For 10 point defects in crystals that contain tin, the table reports maximum atomic spin moment and maximum shift of a host atom as obtained from calculations with PBE. These calculations were carried out in VASP 6.6.1.

| crystal | crystal structure | defect | max. spin moment of an atom (μB) | max. shift of a host atom (Å) |
|---|---|---|---|---|
| Ba2SnPbO6 | C2/m | Ba vacancy, cell of 29 atoms | 0.1 | 0.298 |
| ZnSnO3 | R-3 | Zn vacancy, cell of 39 atoms | 0.2 | 0.175 |
| MgCdSn2O6 | R3 | Mg-on-Sn antisite (site 1 of 2), cell of 40 atoms | 0.2 | 0.103 |
| Mg2SiSnN4 | I-4 | Mg-on-Si antisite, cell of 40 atoms | 0.2 | 0.273 |
| Sr2ZrSnO6 | I4/m | Sr-on-Zr antisite, cell of 40 atoms | 0.2 | 0.318 |
| MgSnN2 | P3m1 | Mg vacancy, −2% biaxial strain in the (0001) plane, cell of 35 atoms | 0.4 | 0.198 |
| BaSr2Ti2SnO9 | P3m1 | Ti vacancy (site 2 of 2), cell of 29 atoms | 0.5 | 0.568 |
| Sn3N4 | P6_3/m | Sn vacancy, cell of 27 atoms | 0.7 | 0.627 |
| CoSn2 | I4/mcm | Sn interstitial, cell of 25 atoms | 1.0 | 1.548 |
| MoSnO4 | Cmmm | Mo vacancy, cell of 23 atoms | 1.4 | 0.345 |

Where the maximum shift of a host atom is larger, the maximum atomic spin moment is usually larger as well. The trend does not hold for the Ba vacancy in Ba2SnPbO6 relative to the Zn vacancy in ZnSnO3. The maximum shift of a host atom is larger for the Ba vacancy in Ba2SnPbO6 (0.298 Å) than for the Zn vacancy in ZnSnO3 (0.175 Å). The maximum atomic spin moment of the Ba vacancy in Ba2SnPbO6 (0.1 μB) is nonetheless smaller than that of the Zn vacancy in ZnSnO3 (0.2 μB).

The comparison of the Sr-on-Zr antisite in Sr2ZrSnO6 with the Mg vacancy in MgSnN2 gives a further counterexample. Although the Sr-on-Zr antisite in Sr2ZrSnO6 has a larger maximum shift of a host atom than the Mg vacancy in MgSnN2 (0.318 Å against 0.198 Å), its maximum atomic spin moment is smaller (0.2 μB against 0.4 μB). A mean maximum shift of a host atom of 0.191 Å is found for the 3 crystals that contain magnesium. The other crystals give a mean of 0.554 Å. At 1.548 Å, the maximum shift of a host atom of the Sn interstitial in CoSn2 is the largest in the set. At 0.103 Å, that of the Mg-on-Sn antisite in MgCdSn2O6 is the smallest.